For 7 films with (001) faces, we calculated net spin moment per atom and density of states near the Fermi level with PBE, using FLEUR MaX-R8.1. The results are given in the following table. These calculations start from structures that had previously been relaxed with PBEsol.

| crystal | crystal structure | film | net moment per atom (μB) | DOS within 0.2 eV of the Fermi level (states/eV per atom) |
|---|---|---|---|---|
| Ni(001) | fcc | 10.4 Å | 0.649 | 1.6 |
| Ni2Cu2Rh(001) | – | 12 Å, Rh at the surface | 0.218 | 1.2 |
| MnAu2(001) | I4/mmm | 17.4 Å | 1.381 | 0.4 |
| Co(001) | – | 9 Å, Co at the surface | 1.709 | 1.1 |
| CoCu2(001) | I4/mmm | 11.0 Å | 0.536 | 0.9 |
| Ni2Pt(001) | – | 12 Å, Ni at the surface | 0.570 | 1.6 |
| Fe(001) | bcc | 7.2 Å | 2.555 | 1.2 |

Of all entries, Ni2Cu2Rh(001) shows the smallest net spin moment per atom, 0.218 μB, and Fe(001) the largest, 2.555 μB. The net spin moment per atom does not follow the density of states near the Fermi level in any evident way for this set of crystals.